r2SCAN+rVV10 calculations in the unnamed plane-wave code give the density and shortest interatomic distance of the 16 crystals of two elements listed here. Mean atomic masses are taken from the formulas, not from the calculations.

```
crystal     structure  density (g/cm³)  shortest distance (Å)  mean atomic mass (u)
CrI3        BiI3 type              5.3                  2.728                   108
SiTe2       CdI2 type              5.6                  2.714                    94
MoTe2          P2_1/m              7.5                  2.696                   117
WSe2     2H-MoS2 type              9.2                  2.530                   114
PbI2        CdI2 type              6.0                  3.236                   154
SiO2        CdI2 type              3.6                  1.787                    20
CuF2       CdCl2 type              5.0                  2.027                    34
Cu2Te          P6/mmm              6.5                  2.444                    85
SnSe2    2H-MoS2 type              6.1                  2.779                    92
NbTe2            C2/m              7.2                  2.672                   116
Bi2Se3    tetradymite              7.5                  2.853                   131
CdI2        CdI2 type              5.7                  2.995                   122
Ta2Se          P4/nmm             12.9                  2.670                   147
Li2O            P-3m1              1.6                  1.896                    10
CoCl2       CdI2 type              3.5                  2.428                    43
BN               Fmm2              2.3                  1.443                    12
```

The mean atomic mass mostly rises with the density: a higher density tends to mean a higher mean atomic mass. Against this tendency, WSe2 has a higher density than PbI2 (9.2 g/cm³ against 6.0 g/cm³) and yet a lower mean atomic mass (114 u against 154 u). The lower density of PbI2 compared with WSe2 comes from its volume per atom, 42.3 Å³ against 20.7 Å³. This more than offsets its heavier atoms. One more counterexample is given by Cu2Te and CrI3. The density of Cu2Te, 6.5 g/cm³, is higher than the 5.3 g/cm³ of CrI3, yet the mean atomic mass of Cu2Te, 85 u, is lower than the 108 u of CrI3. Volume per atom explains the result: 34.1 Å³ for CrI3 and 21.9 Å³ for Cu2Te. Since density is mean atomic mass over this volume, CrI3 is less dense despite its heavier atoms.